**Films that contain iodine compared by electron affinity and minimum direct gap**

This table gives the electron affinity and minimum direct gap of 6 films that contain iodine. The figures were calculated, using LDA within Quantum ESPRESSO 7.5. The crystal structures had been relaxed beforehand with a different method, PBE.

```json
[
  {"crystal": "CsI(110)", "crystal structure": "–", "film": "11 Å, Cs at the surface", "electron affinity (eV)": 2.10, "minimum direct gap (eV)": 3.27},
  {"crystal": "Cs2IF(11-20)", "crystal structure": "R-3m", "film": "9.6 Å", "electron affinity (eV)": 2.12, "minimum direct gap (eV)": 3.25},
  {"crystal": "CsRbI2(110)", "crystal structure": "–", "film": "11 Å, Rb at the surface", "electron affinity (eV)": 2.37, "minimum direct gap (eV)": 3.13},
  {"crystal": "CsKI2(110)", "crystal structure": "–", "film": "11 Å, K at the surface", "electron affinity (eV)": 2.53, "minimum direct gap (eV)": 3.08},
  {"crystal": "CsTlI2(110)", "crystal structure": "–", "film": "11 Å, Tl at the surface", "electron affinity (eV)": 3.38, "minimum direct gap (eV)": 2.66},
  {"crystal": "Cu2HgI4(101)", "crystal structure": "I-42m", "film": "16.7 Å", "electron affinity (eV)": 4.81, "minimum direct gap (eV)": 0.71}
]
```

In this set the electron affinity and the minimum direct gap put the crystals in exactly opposite orders. For the minimum direct gap, the extremes are CsI(110) (3.27 eV) and Cu2HgI4(101) (0.71 eV), the former being the largest and the latter the smallest.